Computed Grüneisen parameter, transverse speed of sound and Poisson's ratio for crystals of space group I4_1/amd

Table 1 lists the Grüneisen parameter, transverse speed of sound and Poisson's ratio of 8 crystals of space group I4_1/amd, calculated at the PBEsol level with Quantum ESPRESSO.

| crystal | Grüneisen parameter at 300 K | transverse speed of sound (km/s) | Poisson's ratio |
|---|---|---|---|
| SrSi2 | 1.41 | 3.382 | 0.217 |
| ZrTiO4 | 0.70 | 3.422 | 0.377 |
| YPO4 | 0.84 | 3.845 | 0.311 |
| TiO2 | 1.02 | 3.857 | 0.362 |
| GeO2 | 0.88 | 4.039 | 0.288 |
| ScAsO4 | 0.81 | 4.050 | 0.300 |
| ZrCO4 | 1.04 | 4.745 | 0.280 |
| ScPO4 | 1.00 | 4.769 | 0.283 |

There is a clear tendency for the Poisson's ratio to be lower in crystals whose Grüneisen parameter is larger. For TiO2 and GeO2, the trend does not hold: the Grüneisen parameter is 1.02 for TiO2 and 0.88 for GeO2, whereas the Poisson's ratio is 0.362 and 0.288, respectively, so the Poisson's ratio of TiO2 is higher. TiO2 and ZrCO4 have nearly the same Grüneisen parameter (1.02 and 1.04) but clearly different Poisson's ratios (0.362 and 0.280). The Grüneisen parameter ranges from 0.70 for ZrTiO4 to 1.41 for SrSi2.